Computed volume per atom and band gap across crystals that contain oxygen

The table lists volume per atom and band gap for 7 crystals that contain oxygen, calculated with PBE in VASP.

| crystal | structure | volume per atom (Å³) | band gap (eV) |
|---|---|---|---|
| Lu2Ge2O5 | P-3m1 | 15.21 | 0.79 |
| NbWCO | P3m1 | 12.87 | 0.00 |
| Ba2VSnO6 | P4/mmm | 13.54 | 0.00 |
| La3NbO7 | Cmmm | 15.54 | 2.90 |
| Sr3VMoO7 | I4mm | 13.23 | 0.00 |
| TiGeO4 | P-6m2 | 23.53 | 3.80 |
| Ag3PO4 | P-43n | 14.19 | 0.16 |

Of all entries, TiGeO4 has the largest volume per atom, 23.53 Å³, and NbWCO the smallest, 12.87 Å³. Crystals with a larger band gap tend to have a larger volume per atom as well. As a rule, PBE gives slightly larger volumes than experiment and hence slightly lower densities. The calculations say nothing about whether all these crystals can be made, and some of them are known only on paper.